### Calculated density of states near the Fermi level and volume per atom for crystals that contain strontium

We calculate the density of states near the Fermi level and volume per atom of 16 crystals that contain strontium with PBE, running GPAW, and collect the results in this table. We derive the mean atomic mass from the chemical formula, not from the calculations.

```
crystal     structure  DOS within 0.2 eV of the Fermi level (states/eV per atom)  volume per atom (Å³)  mean atomic mass (u)
Sr2NbFeO6      P4/mmm                                                       0.27                  12.8                    42
BaSrNb2O6       Fm-3m                                                       0.25                  13.7                    51
Sr2VInO6       P4/mmm                                                       0.08                  13.2                    44
SrZn2Ga2       P4/nmm                                                       0.35                  21.0                    72
SrSnP          P4/nmm                                                       0.28                  29.1                    79
Sr2GaCdBi4      I-4m2                                                       0.29                  31.3                   149
BaSrCd4Sb4       P2/m                                                       0.04                  32.3                   116
Sr2TaSnO6       Fm-3m                                                       0.20                  14.7                    57
SrFeNO2        P4/mmm                                                       0.44                  11.5                    38
SrRu2As2       I4/mmm                                                       0.37                  20.2                    88
NaSr2CBr         P4mm                                                       0.31                  30.8                    58
Sr2TiTaO6      P4/mmm                                                       0.22                  12.9                    50
SrGa2In2         Imm2                                                       0.30                  26.0                    91
Sr2RuS2O2        Imm2                                                       0.45                  18.5                    53
SrZnPt           Ima2                                                       0.43                  22.7                   116
SrZrSi2Ge2       Imm2                                                       0.37                  21.6                    63
```

The data show a tendency for the volume per atom to follow the mean atomic mass, so crystals with a higher mean atomic mass mostly show a larger volume per atom. SrRu2As2 breaks the pattern relative to NaSr2CBr. Its mean atomic mass is higher (88 u against 58 u), while its volume per atom is smaller (20.2 Å³ against 30.8 Å³).

The 7 crystals that contain oxygen have a mean volume per atom of 13.9 Å³. The others average 26.1 Å³. Sr2TaSnO6 and NaSr2CBr match closely in mean atomic mass (57 u against 58 u) and still differ clearly in volume per atom (14.7 Å³ against 30.8 Å³). The table's largest volume per atom belongs to BaSrCd4Sb4 (32.3 Å³), its smallest to SrFeNO2 (11.5 Å³).

PBE usually gives volumes slightly larger than measured ones, and so densities slightly too low.